## Table of volume per atom and lattice parameter b for crystals of space group P2/c that contain oxygen

The table lists volume per atom and lattice parameter b for 14 crystals of space group P2/c that contain oxygen, all calculated with PBE in VASP 6.6.1.

```
crystal	volume per atom (Å³)	b (Å)
WGeO4	14.49	7.123
Na3BiO4	13.67	6.792
Na3SbO4	12.75	6.677
PtWO4	12.13	6.051
LaTaO4	14.06	5.771
ZnTeO4	11.72	5.767
ScNbO4	11.91	5.754
FeWO4	11.28	5.742
WMoO4	11.12	5.719
YSbO4	13.06	5.673
ZnSeO4	10.59	5.625
GeSnO4	10.90	5.600
ZrTiO4	13.14	5.536
SiGeO4	8.69	5.248
```

A tendency showed between lattice parameter b and volume per atom: the two mostly rose together. ZnTeO4 and ZrTiO4 did not fit the tendency. ZnTeO4 had the larger lattice parameter b, 5.767 Å against 5.536 Å, and still the smaller volume per atom, 11.72 Å³ against 13.14 Å³.

The largest volume per atom was found for WGeO4, at 14.49 Å³. The smallest volume per atom was that of SiGeO4, at 8.69 Å³. With a lattice parameter b of 5.771 Å, LaTaO4 was close to WMoO4 at 5.719 Å. In volume per atom, however, the two stood apart, at 14.06 Å³ and 11.12 Å³.

Measured volumes are usually slightly smaller than those from PBE, so the calculated densities are slightly too low.